# Computed substitution energy and maximum gap near the Fermi level of calcium-doped crystals

Using PBE in Quantum ESPRESSO 7.5, we calculated the substitution energy and maximum gap near the Fermi level of 10 calcium-doped crystals, which the table below summarizes.

```
crystal    crystal structure                                                             defect  substitution energy (eV)  max. gap near the Fermi level (eV)
LaY2ScO6                  R3                                         Ca-doped, cell of 30 atoms                     3.733                                 4.3
RbBr                    Immm  Ca-doped, +3% biaxial strain in the (110) plane, cell of 32 atoms                     1.262                                 3.9
MgCdC2O6                 R-3                                         Ca-doped, cell of 40 atoms                    -0.874                                 3.4
LaLuO3                  P3m1                                         Ca-doped, cell of 30 atoms                     3.748                                 4.3
K2TaNbO6               Fm-3m                                         Ca-doped, cell of 30 atoms                    -1.792                                 1.8
YSc2InN4              I4/mmm                                         Ca-doped, cell of 32 atoms                     2.416                                 0.9
Sr3Ti2O7              I4/mmm                                         Ca-doped, cell of 24 atoms                     0.320                                 1.9
YScN2                   P3m1                                         Ca-doped, cell of 36 atoms                     2.886                                 0.3
Cs2NaInF6              Fm-3m                                         Ca-doped, cell of 40 atoms                    -0.854                                 4.9
Na3Sb               P6_3/mmc                                         Ca-doped, cell of 24 atoms                     0.018                                 0.3
```

Across these crystals, the maximum gap near the Fermi level does not follow the substitution energy in any clear way. The defects carry no charge, and their energies assume exchange of atoms with the pure elements.